# The volume per atom and minimum optical phonon frequency of crystals that contain zinc

For this report I calculated the volume per atom and minimum optical phonon frequency of 17 crystals that contain zinc with PET-MAD-S 1.6, using UPET, and the results are collected in the table.

| crystal | structure | volume per atom (Å³) | min. optical phonon at Γ (cm⁻¹) |
|---|---|---|---|
| ZnAg2GeH8 | P3m1 | 13.6 | -1033.1 |
| ScZn3B | Pm-3m | 14.5 | -172.0 |
| Zn3Pb3Se4S2 | P4mm | 24.5 | -159.5 |
| ZnHgSe2 | R-3m | 21.2 | -74.5 |
| ZnHg3Te3Se | R3m | 32.2 | 10.4 |
| Y2ScZn8In | Pmm2 | 18.5 | 10.9 |
| Zn3Cd3Te5Se | P3m1 | 30.8 | 21.1 |
| RbZn2AsS | I-4m2 | 26.7 | 36.3 |
| MgZnCd2S4 | P3m1 | 23.2 | 36.7 |
| RbZnBi | P4/nmm | 33.1 | 39.9 |
| HfZn2AuPd4 | R-3m | 15.7 | 43.2 |
| ZnCu6 | R-3m | 11.8 | 47.8 |
| BaZnPdSb2 | P4/nmm | 25.3 | 52.2 |
| Rb2CaZnF6 | P4/mmm | 15.8 | 72.0 |
| Zn2CoAg | P4/mmm | 13.4 | 92.1 |
| Zn2AlPd | F-43m | 14.2 | 99.3 |
| Li3Zn | I4/mmm | 16.5 | 167.8 |

I could not find any clear relation between the minimum optical phonon frequency and the volume per atom in this table. Of all the crystals in the table, Li3Zn has the highest minimum optical phonon frequency (167.8 cm⁻¹) and ZnAg2GeH8 the lowest (-1033.1 cm⁻¹). Some frequencies in the table are negative. These are imaginary frequencies, and they show that the structure is not stable as it is.